### Table of formation energies for crystals that contain selenium

For 11 crystals that contain selenium, the formation energies were calculated with PBEsol using GPAW 26.7.0 and are given below. The mean atomic mass is not a result of the calculations but follows from the chemical formula.

```
crystal        structure  formation energy (eV/atom)  mean atomic mass (u)
RbAu3Se2           P-3m1                      -0.363                139.05
SnSe2O6           P2_1/c                      -1.103                 41.41
Pd3As2Se2           C2/m                      -0.254                 89.58
AlGaIn2Te2Se2         C2                      -0.244                 92.44
InAgSe2           P4/nmm                      -0.282                 95.16
Mg3ZnSeS3           Pmm2                      -1.204                 39.18
HfSn3Se8           P-4m2                      -0.404                 97.20
NaFeSe2         P4_12_12                      -0.490                 59.19
Rb2GaInSe4         I-42m                      -0.904                 83.92
BeCd2Se3           I-4m2                      -0.581                 78.46
AgAuSe              Fddd                       0.037                127.94
```

In most cases, the formation energy is higher where the mean atomic mass is higher. The tendency is not followed by RbAu3Se2 and AlGaIn2Te2Se2. Although the mean atomic mass of RbAu3Se2 is higher (139.05 u against 92.44 u), its formation energy is lower than that of AlGaIn2Te2Se2 (-0.363 eV/atom against -0.244 eV/atom). The formation energy ranges from -1.204 eV/atom for Mg3ZnSeS3 to 0.037 eV/atom for AgAuSe.